Computed minimum direct gaps in crystals of space group P4mm

Calculations with LDA in Quantum ESPRESSO 7.5 give the minimum direct gaps of the 10 crystals of space group P4mm listed here. All structures used here had previously been relaxed with rev-vdW-DF2. Unlike the other columns, the mean atomic mass is not calculated but taken from the formula of each crystal.

```
crystal    mean atomic mass (u)  minimum direct gap (eV)
CdSn3O4                   66.57                    1.220
SrSnO2                    59.58                    1.319
MgSn5O6                   59.49                    1.456
MgGe2O3                   36.26                    1.495
MgSn2O3                   51.62                    1.648
LiSbO2                    40.17                    1.744
GeSnO2                    55.83                    1.946
MgSnO2                    43.75                    2.006
MgGeO2                    32.23                    2.093
Ti2GePbO6                 47.16                    2.473
```

- Crystals with a higher mean atomic mass tend to have a smaller minimum direct gap.
- GeSnO2 and MgGe2O3 go against this tendency. The mean atomic mass of GeSnO2 is higher (55.83 u against 36.26 u), while its minimum direct gap is larger: 1.946 eV against 1.495 eV.
- Of the crystals in the table, Ti2GePbO6 has the largest minimum direct gap at 2.473 eV, and CdSn3O4 has the smallest, at 1.220 eV.
- A mean minimum direct gap of 2.002 eV is found for the 4 crystals that contain germanium, against 1.565 eV for all other entries.